Each row is one of 14 crystals of two elements. The columns hold maximum zone-centre phonon frequency without LO shift, Fermi velocity and density of states near the Fermi level. The values come from PW91 calculations run in VASP.

```
crystal,"max. phonon at Γ, no LO shift (cm⁻¹)",mean Fermi velocity (×10⁵ m/s),DOS within 0.2 eV of the Fermi level (states/eV per atom)
AgMo (WC type),187,5.81,0.77
LaC2 (I4/mmm),1650,7.00,0.35
Pt3Sn (Cu3Au type),162,2.99,0.30
RuW (P4/mmm),199,5.86,1.02
TaN (zinc blende),390,3.86,0.64
MoGe2 (I4/mmm),256,3.81,0.26
CoSi2 (fluorite),327,7.38,0.35
VN (zinc blende),523,2.35,1.07
SnSb (rock salt),72,12.62,0.49
CrSi2 (fluorite),307,4.00,0.87
YCd3 (Fm-3m),148,7.86,0.35
YSn3 (Fm-3m),98,6.04,0.73
TaN (rock salt),376,9.79,0.39
Hf3Sn (Fm-3m),152,2.08,1.62
```

The maximum zone-centre phonon frequency without LO shift ranges from 72 cm⁻¹ for SnSb to 1650 cm⁻¹ for LaC2. The Fermi velocity does not follow the maximum zone-centre phonon frequency without LO shift in any clear way here.